## Data on maximum gap near the Fermi level and maximum atomic spin moment for point defects in crystals that contain tantalum

Using VASP with r2SCAN, we calculated the maximum gap near the Fermi level and maximum atomic spin moment of 6 point defects in crystals that contain tantalum, and the results are collected in the table.

| crystal | crystal structure | defect | max. gap near the Fermi level (eV) | max. spin moment of an atom (μB) |
|---|---|---|---|---|
| TaNbO5 | P1 | Ti-doped, cell of 42 atoms | 3.038 | 0.10 |
| Ta2O5 | C2/c | 12.5% Ir | 1.561 | 1.09 |
| KTaO3 | cubic perovskite | 8.33% N | 1.552 | 0.53 |
| MgTa2O6 | P4_2/mnm | Cu-doped, cell of 36 atoms | 1.475 | 0.70 |
| Lu2TaNbO8 | P2 | Lu vacancy (site 1 of 2), cell of 23 atoms | 2.818 | 0.49 |
| K3TaO8 | I-42m | Ti-doped, cell of 48 atoms | 3.088 | 0.13 |

Sorting by maximum atomic spin moment shows a tendency: the larger the maximum atomic spin moment, the smaller the maximum gap near the Fermi level, with some departures. Consider Ta2O5 with 12.5% Ir and KTaO3 with 8.33% N. Although the maximum atomic spin moment of Ta2O5 with 12.5% Ir is larger (1.09 μB against 0.53 μB), its maximum gap near the Fermi level is larger: 1.561 eV against 1.552 eV.